Table of minimum optical phonon frequency and formation energy for crystals that contain arsenic

For 13 crystals that contain arsenic, the minimum optical phonon frequency and formation energy were calculated with PBEsol using GPAW. The values are given below.

| crystal | structure | min. optical phonon at Γ (cm⁻¹) | formation energy (eV/atom) |
|---|---|---|---|
| Al4SbAs3 | P-43m | 78.68 | -0.3293 |
| AlGa2As3 | Imm2 | 73.90 | -0.3474 |
| MgSnAsP | I2_12_12_1 | 68.26 | -0.2842 |
| Al3Sb2As | I-4m2 | 59.41 | -0.2005 |
| CaMgZn4As4 | P2/m | 59.14 | -0.4712 |
| Al3GaSbAs3 | Pmm2 | 58.78 | -0.2992 |
| SrCaAsCl | Pmmm | 56.40 | -1.6261 |
| AlGa3SbAs3 | Cm | 50.48 | -0.2753 |
| Ga3In2SbAs4 | Cm | 47.59 | -0.2199 |
| AlGaInAs3 | P3m1 | 43.69 | -0.2808 |
| Rb2Ca2SbAs | P4mm | 41.77 | -0.8183 |
| AlInAsP | Pmn2_1 | 36.84 | -0.3350 |
| ZnPbAsP | P3m1 | 34.34 | 0.0461 |

No clear relation between formation energy and minimum optical phonon frequency is seen in this table. The lowest minimum optical phonon frequency is obtained for ZnPbAsP (34.34 cm⁻¹) and the highest minimum optical phonon frequency for Al4SbAs3 (78.68 cm⁻¹).

The mean minimum optical phonon frequency is 42.71 cm⁻¹ for the 3 crystals that contain indium and 58.12 cm⁻¹ for all others in the table. Although the formation energy is nearly equal for Al4SbAs3 (-0.3293 eV/atom) and AlInAsP (-0.3350 eV/atom), their minimum optical phonon frequency differs clearly: 78.68 cm⁻¹ against 36.84 cm⁻¹.